Elastic constant C11, elastic constant C44, density and shear modulus of crystals of space group I-4

For 9 crystals of space group I-4 we calculated the elastic constant C11, elastic constant C44, density and shear modulus with PBEsol, using Quantum ESPRESSO. The results are collected in the table below.

| crystal | C11 (GPa) | C44 (GPa) | density (g/cm³) | shear modulus (GPa) |
|---|---|---|---|---|
| CdSO4 | 20 | 5 | 3.255 | 3.58 |
| GeSnS4 | 31 | 19 | 3.472 | 10.08 |
| Al2HgTe4 | 45 | 26 | 5.749 | 17.58 |
| Al2HgS4 | 59 | 32 | 4.106 | 22.32 |
| Zn5Te4Se | 80 | 33 | 5.688 | 24.91 |
| ScAl2InN4 | 232 | 111 | 4.499 | 70.97 |
| Zn2InPN4 | 247 | 116 | 6.029 | 83.95 |
| Si4SnC5 | 384 | 208 | 4.295 | 160.10 |
| ZrHfTiGeO8 | 399 | 39 | 6.865 | 50.95 |

The highest density in the table belongs to ZrHfTiGeO8, and the lowest density belongs to CdSO4. In most rows, a higher elastic constant C11 is paired with a higher density. Treat this as a tendency, not a rule. Si4SnC5 and Al2HgTe4 go against this tendency. The elastic constant C11 of Si4SnC5 (384 GPa) is higher than that of Al2HgTe4 (45 GPa), yet its density (4.295 g/cm³) is lower than the density of Al2HgTe4 (5.749 g/cm³). For the 3 crystals that contain sulfur, the mean density comes to 3.611 g/cm³. For all others it comes to 5.521 g/cm³.